# Computed transverse speed of sound, mean nearest-neighbour distance and lattice parameter c across crystals of the NiAs type that contain sulfur

Using VASP 6.6.1 with PBEsol, we computed the transverse speed of sound, mean nearest-neighbour distance and lattice parameter c for a set of 6 crystals of the NiAs type that contain sulfur, listed in the table that follows.

| crystal | transverse speed of sound (km/s) | mean nearest-neighbour distance (Å) | c (Å) |
|---|---|---|---|
| ZrS | 3.9 | 2.614 | 7.02 |
| NbS | 4.0 | 2.499 | 6.60 |
| TiS | 4.7 | 2.449 | 6.41 |
| ScS | 4.3 | 2.597 | 6.38 |
| CdS | 1.7 | 2.719 | 6.37 |
| MgS | 4.2 | 2.594 | 6.13 |

- The transverse speed of sound spans from 1.7 km/s for CdS up to 4.7 km/s for TiS.
- Crystals with a larger mean nearest-neighbour distance mostly have a lower transverse speed of sound, though the trend is not strict.
- Compare ScS with NbS: the mean nearest-neighbour distance is larger for ScS (2.597 Å against 2.499 Å), while the transverse speed of sound is higher (4.3 km/s against 4.0 km/s).